### Crystals of space group Pm that contain germanium and their mean nearest-neighbour distances

For 10 crystals of space group Pm that contain germanium, the mean nearest-neighbour distances were calculated with r2SCAN using VASP 6.6.1 and are given below. The mean atomic mass follows from the composition and is therefore not a calculated result.

```
crystal,mean atomic mass (u),mean nearest-neighbour distance (Å)
SiGe5SnC5,47.50,1.9381
HfGeSn4N8,59.86,1.9784
Co3NiGe2,63.46,2.3648
Ni2Ru2SiGe3,70.69,2.3808
CoPd3Si2Ge2,72.45,2.3965
Cd2GeSnAsP3,73.00,2.4416
W3MoSi6Ge2,80.10,2.5911
CoNi2PtGe4,82.74,2.3508
Pd2Pt2Si3Ge,94.99,2.4381
Ge2BiSb3Te8,124.31,2.8819
```

Among the crystals listed, Ge2BiSb3Te8 has the largest mean nearest-neighbour distance, at 2.8819 Å, and SiGe5SnC5 the smallest, at 1.9381 Å. In most cases, the mean nearest-neighbour distance is larger where the mean atomic mass is higher. One departure is seen for CoNi2PtGe4, whose mean atomic mass of 82.74 u is higher than the 72.45 u of CoPd3Si2Ge2, while its mean nearest-neighbour distance of 2.3508 Å is smaller than the 2.3965 Å of CoPd3Si2Ge2. These results do not indicate whether every crystal listed can be made, and some of the crystals exist only on paper.